### Results for crystals of space group Cc that contain nitrogen: effective electron mass, density, volume per atom and lattice parameter c

For each of 10 crystals of space group Cc that contain nitrogen, the workflow calculated the effective electron mass, density, volume per atom and lattice parameter c with PBE, using VASP 6.6.1. The results are collected in the following table.

```
crystal	electron mass (mₑ)	density (g/cm³)	volume per atom (Å³)	c (Å)
AlGa2N3	0.207	5.07	11.38	5.51
HfSiN2O	0.831	5.41	15.37	5.37
Si2PbN4	0.236	6.26	12.10	5.90
Ge2SnN4	0.131	5.91	12.85	6.12
ScAlInN3	0.343	4.68	13.52	6.37
Si5GeN8	0.490	3.51	10.98	5.72
HfGeN2O	0.683	5.61	17.47	5.46
HfSi2N4	0.481	6.35	10.86	5.72
Si3Ge3N8	0.376	4.21	11.66	5.82
Si2GeN4	0.433	4.24	10.34	5.72
```

Looking at the effective electron mass column, HfSiN2O stands at the top with 0.831 mₑ, whereas Ge2SnN4, at 0.131 mₑ, has the smallest effective electron mass of the table. Comparing the columns shows that a smaller lattice parameter c mostly accompanies a larger effective electron mass, even if the pattern has exceptions. The tendency does not hold for Si3Ge3N8 and AlGa2N3. Here the crystal with the larger effective electron mass is Si3Ge3N8 (0.376 mₑ against 0.207 mₑ), but the lattice parameter c of Si3Ge3N8 (5.82 Å) is larger than that of AlGa2N3 (5.51 Å). For the 3 entries that contain hafnium, the effective electron mass averages 0.665 mₑ, compared with 0.317 mₑ for all other entries.